**A table of net spin moment per atom and formation energy for crystals of space group Pnma that contain platinum**

For 6 crystals of space group Pnma that contain platinum, the net spin moment per atom and formation energy were calculated with PBE+U using VASP, and the results are given below. The mean atomic mass is taken from the formula, so it is not an output of the calculations.

| crystal | net moment per atom (μB) | mean atomic mass (u) | formation energy (eV/atom) |
|---|---|---|---|
| GdTlPt | 2.42 | 186 | -0.714 |
| Gd3InAu2Pt | 3.14 | 168 | -0.871 |
| GdCu5Pt | 1.02 | 96 | -0.261 |
| EuPt4C | 1.17 | 157 | -0.240 |
| EuCdPt | 2.36 | 153 | -0.704 |
| GdGaPt | 2.42 | 141 | -1.044 |

The largest net spin moment per atom belongs to Gd3InAu2Pt, at 3.14 μB, while GdCu5Pt has the smallest, at 1.02 μB. As a tendency, the formation energy decreases as the net spin moment per atom increases, so crystals with a larger net spin moment per atom mostly show a lower formation energy. Gd3InAu2Pt and GdGaPt break the pattern. The net spin moment per atom is 3.14 μB for Gd3InAu2Pt and 2.42 μB for GdGaPt, yet the formation energy of Gd3InAu2Pt, -0.871 eV/atom, is higher than the -1.044 eV/atom of GdGaPt.